Formation energy, density of states near the Fermi level and minimum optical phonon frequency of crystals that contain tellurium from calculation

The table lists the formation energy, density of states near the Fermi level and minimum optical phonon frequency of 18 crystals that contain tellurium, calculated with PBEsol in SIESTA.

```
crystal     structure  formation energy (eV/atom)  DOS within 0.2 eV of the Fermi level (states/eV per atom)  min. optical phonon at Γ (cm⁻¹)
LiGaTe2          R-3m                     -0.4848                                                      0.369                            50.56
GaTlTe2          R-3m                     -0.2385                                                      0.310                            53.22
HgGeTeS        P4/mmm                     -0.2118                                                      0.278                          -178.34
InGeBiTe4       I-4m2                     -0.0699                                                      0.418                           -67.11
Zr2TeC       P6_3/mmc                     -1.0409                                                      0.239                            93.13
Zn4TeSe3        Pm-3m                     -0.2950                                                      0.365                            55.35
TlAuTe2         I-4m2                      0.0820                                                      0.507                            35.49
ScInTe2Se        P2/m                     -0.7340                                                      0.501                           -49.94
ZnPbTe2          R-3m                     -0.2200                                                      0.164                            44.32
Li2AlPTe       P4/mmm                     -0.5304                                                      0.190                           -48.93
Li2GaPTe       P4/mmm                     -0.4800                                                      0.260                            34.06
GaAuTe2          R-3m                     -0.0778                                                      0.490                            60.97
CdAu2GeTe4      I-42m                      0.0301                                                      0.148                            16.48
Cd2TeSe        P4/mmm                     -0.3380                                                      0.370                            17.90
NaNiTe2          C2/c                     -0.2628                                                      0.712                            48.73
AlAgTe2         P-3m1                     -0.1734                                                      0.172                            56.58
CdHgTeS        P4/mmm                     -0.3148                                                      0.273                           -44.40
GaIn3Te4         Cmmm                     -0.2872                                                      0.427                            34.42
```

No clear link between the density of states near the Fermi level and the minimum optical phonon frequency is apparent in these data. Of the crystals listed, Zr2TeC has the highest minimum optical phonon frequency (93.13 cm⁻¹) and HgGeTeS the lowest (-178.34 cm⁻¹). Although the density of states near the Fermi level of HgGeTeS (0.278 states/eV per atom) is close to that of CdHgTeS (0.273 states/eV per atom), their minimum optical phonon frequency differs clearly: -178.34 cm⁻¹ against -44.40 cm⁻¹. Of the crystals in the table, 3 contain germanium. Their mean minimum optical phonon frequency is -76.32 cm⁻¹, while the others average 29.43 cm⁻¹. Negative entries in the phonon table denote imaginary frequencies. Their presence indicates that the structure is not stable in this form.